**Elastic constant C11, longitudinal speed of sound, Debye temperature and elastic constant C12 for a set of crystals of three elements**

This table gives calculated values of elastic constant C11, longitudinal speed of sound, Debye temperature and elastic constant C12 for 19 crystals of three elements. The calculations were done with PET-OMat-S in UPET 0.3.1.

```
crystal	structure	C11 (GPa)	longitudinal speed of sound (km/s)	elastic Debye temperature (K)	C12 (GPa)
HfTiN2	P4/mmm	442.96	6.77	569	208.6
HfTa2N3	P-6m2	422.70	5.78	464	158.2
Sc2InN3	I4/mmm	364.54	7.70	655	67.0
TaNbRu6	P4/mmm	351.77	5.74	413	204.3
Co5NiCu2	P4/mmm	314.81	5.55	437	77.7
TiBiO3	cubic perovskite	286.03	5.62	385	126.0
Hf2ZnC	P6_3/mmc	260.17	4.43	329	78.6
Nb3V3Mn2	R3m	248.42	5.71	331	159.0
Fe2Co3Ni3	P4mm	230.37	5.72	468	145.8
AlCo5Si4	P4/mmm	227.52	6.25	416	165.8
MgSnN2	P3m1	208.00	6.23	474	81.3
MoPbO3	cubic perovskite	197.93	4.98	312	133.7
YInN2	P3m1	170.23	5.30	336	88.3
Li2GaNi3	R-3m	162.02	5.39	417	62.5
GaIn3P4	P-43m	92.25	4.90	311	47.8
Ga5Sb4P	R3m	90.91	4.13	261	28.8
Ag2AuSb	P3m1	88.06	2.84	88	83.0
InAlSb2	P-4m2	77.47	3.89	222	19.1
CdCuSe2	R3m	65.72	3.44	159	42.5
```

The longitudinal speed of sound ranges from 2.84 km/s for Ag2AuSb up to 7.70 km/s for Sc2InN3. There is a tendency here: the higher the Debye temperature, the higher the longitudinal speed of sound. It does not hold for every pair. Compare Fe2Co3Ni3 with AlCo5Si4. Although Fe2Co3Ni3 has the higher Debye temperature of the two (468 K and 416 K), its longitudinal speed of sound of 5.72 km/s is lower than the 6.25 km/s of AlCo5Si4. Splitting the table in two is useful here: the 3 crystals that contain antimony average 3.62 km/s in longitudinal speed of sound, and the others average 5.59 km/s.